**Debye temperature and bulk modulus for a set of crystals of space group Pm-3m**

This table holds 14 crystals of space group Pm-3m. The Debye temperature and bulk modulus shown for each were calculated with PBEsol in VASP.

| crystal | elastic Debye temperature (K) | bulk modulus (GPa) |
|---|---|---|
| Sr4Te3S | 230.26 | 38 |
| K3TeF | 239.69 | 23 |
| K4Cl3F | 250.46 | 20 |
| Na8Se3O | 264.07 | 28 |
| Sr3CaSe4 | 280.34 | 47 |
| La4SbP3 | 293.12 | 71 |
| BaCd3O4 | 310.35 | 112 |
| LaY3As4 | 331.00 | 79 |
| NiIr3Si8 | 332.10 | 189 |
| In4CN3 | 473.77 | 168 |
| Hf3TaC4 | 575.93 | 280 |
| Sc3AlO | 576.83 | 111 |
| Cr3GaN | 614.99 | 262 |
| VO | 828.03 | 283 |

- On the whole, Debye temperature rises with bulk modulus in this table, though not in every case.
- Compare NiIr3Si8 with Sc3AlO: with bulk modulus values of 189 GPa and 111 GPa, the bulk modulus of NiIr3Si8 is higher. Its Debye temperature, however, is lower, at 332.10 K against 576.83 K.
- The bulk modulus ranges from 20 GPa for K4Cl3F up to 283 GPa for VO.
- Compare Hf3TaC4 and VO: almost equal in bulk modulus, at 280 GPa and 283 GPa, yet far apart in Debye temperature, at 575.93 K and 828.03 K.